# Band gap and ionisation energy of single layers

The table below gathers 8 single layers and gives their band gap and ionisation energy, all calculated with HSE06@PBE in GPAW. The geometry of each crystal came from an earlier relaxation with PBEsol, a method other than the one used for the values here.

| crystal | band gap (eV) | ionisation energy (eV) |
|---|---|---|
| B3PN2 | 2.96 | 5.1 |
| Al3BN4 | 4.15 | 6.2 |
| Bi4Sb2TeS8 | 1.21 | 6.1 |
| Hf2SnO6 | 5.23 | 9.3 |
| BiSb3TeSe5 | 1.02 | 5.6 |
| BN | 5.64 | 6.6 |
| ZnSnBr6 | 3.22 | 7.9 |
| InCl | 3.43 | 5.7 |

Of all the crystals listed, Hf2SnO6 has the highest ionisation energy, namely 9.3 eV, and B3PN2 the lowest, namely 5.1 eV. There is a general trend linking the two properties. Crystals whose band gap is larger mostly have an ionisation energy that is higher too. The comparison between Al3BN4 and ZnSnBr6 breaks the pattern. The band gap is 4.15 eV for Al3BN4 and 3.22 eV for ZnSnBr6, but the ionisation energy of Al3BN4, 6.2 eV, is lower than the 7.9 eV found for ZnSnBr6.